# Crystals that contain oxygen: maximum zone-centre phonon frequency without LO shift and formation energy

Calculations with AM05 in Quantum ESPRESSO gave the maximum zone-centre phonon frequency without LO shift and formation energy shown here. The set covers 9 crystals that contain oxygen.

```
crystal	structure	max. phonon at Γ, no LO shift (cm⁻¹)	formation energy (eV/atom)
LuYO3	P3m1	515.41	-3.552
LaScO3	P3m1	576.59	-3.304
ScNbO4	P-4m2	652.69	-2.933
Sc2SeO2	I4/mmm	596.67	-2.880
NbAlO4	P-4m2	727.08	-2.591
KNbO3	P4mm	611.12	-2.490
CsNbO3	P4mm	852.36	-2.422
BaGeO3	Amm2	719.53	-2.080
TiCO4	F-43m	1150.48	-1.987
```

Of all entries, TiCO4 shows the highest formation energy, -1.987 eV/atom. At the other end is LuYO3, with -3.552 eV/atom. A higher maximum zone-centre phonon frequency without LO shift usually goes with a higher formation energy in this table.

The trend fails for ScNbO4 against Sc2SeO2. Maximum zone-centre phonon frequency without LO shift: 652.69 cm⁻¹ and 596.67 cm⁻¹. Formation energy: -2.933 eV/atom and -2.880 eV/atom. The formation energy of ScNbO4 is lower despite the higher maximum zone-centre phonon frequency without LO shift. Group 1: the 3 crystals that contain scandium, mean formation energy -3.039 eV/atom. Group 2: all others, mean formation energy -2.520 eV/atom.